## Calculated formation energy and net spin moment per atom of crystals of space group C2/m that contain sulfur

Calculations with rev-vdW-DF2 in VASP gave the formation energy and net spin moment per atom of 8 crystals of space group C2/m that contain sulfur, which the table reports. The mean atomic mass requires no calculation. It is fixed by the formula.

```
crystal    formation energy (eV/atom)  mean atomic mass (u)  net moment per atom (μB)
FeC2S2N2                        0.142                    25                     0.571
CoC2S2N2                        0.109                    25                     0.143
MnH4S2Cl2                      −0.462                    22                     0.556
MnBiS3                         −0.471                    72                     0.000
MoSn2S6                        −0.510                    58                     0.079
CrPS4                          −0.534                    35                     0.500
VMnS3                          −0.736                    40                     0.000
Hf2VTe2S4                      −1.137                    88                     0.167
```

The formation energy ranges from −1.137 eV/atom for Hf2VTe2S4 to 0.142 eV/atom for FeC2S2N2. Crystals with a higher mean atomic mass tend to have a lower formation energy. MnBiS3 and CrPS4 depart from this tendency. The mean atomic mass of MnBiS3 is higher (72 u against 35 u), but its formation energy is higher (−0.471 eV/atom against −0.534 eV/atom).